**Crystals of three elements and their entropies at 298 K**

Using VASP at the PBEsol level, we obtain the entropies at 298 K for 18 crystals of three elements. The table below summarizes them. We derive the mean atomic mass from the formula alone, not from the calculations.

| crystal | structure | entropy at 298 K (J/(K·mol of atoms)) | mean atomic mass (u) |
|---|---|---|---|
| Al3BN4 | P-43m | 8.9 | 18 |
| AlBP2 | P-4m2 | 16.3 | 25 |
| LiZnN | half-Heusler | 17.9 | 29 |
| NaYO2 | R-3m | 22.1 | 36 |
| Al3CoCu | P3m1 | 24.4 | 41 |
| Al2NiCu | R3m | 28.7 | 44 |
| CaMgGe | half-Heusler | 31.9 | 46 |
| Sc2AsP | P4/mmm | 26.1 | 49 |
| Mg2TeS | I-42d | 32.6 | 52 |
| NiSiGe | half-Heusler | 27.5 | 53 |
| NaInSi | P4/nmm | 38.7 | 55 |
| K2PtCl4 | P4/mmm | 39.6 | 59 |
| AlCuRu | half-Heusler | 31.9 | 64 |
| HfSnS4 | I-4 | 36.5 | 71 |
| Rb6TeSe2 | Immm | 53.2 | 89 |
| Ba2AsCl | R-3m | 46.0 | 96 |
| HfPdSn | half-Heusler | 36.3 | 135 |
| InPt5P | P4/mmm | 38.5 | 160 |

The table shows a general tendency for the entropy at 298 K to rise as the mean atomic mass rises. Compare HfPdSn with K2PtCl4. The mean atomic mass of HfPdSn is higher (135 u against 59 u), while its entropy at 298 K is lower (36.3 J/(K·mol of atoms) against 39.6 J/(K·mol of atoms)).

The tendency fails again for InPt5P and Rb6TeSe2. InPt5P has the higher mean atomic mass, 160 u against 89 u, while its entropy at 298 K of 38.5 J/(K·mol of atoms) remains lower than the 53.2 J/(K·mol of atoms) we find for Rb6TeSe2. The entropy at 298 K spans a range from 8.9 J/(K·mol of atoms) for Al3BN4 to 53.2 J/(K·mol of atoms) for Rb6TeSe2.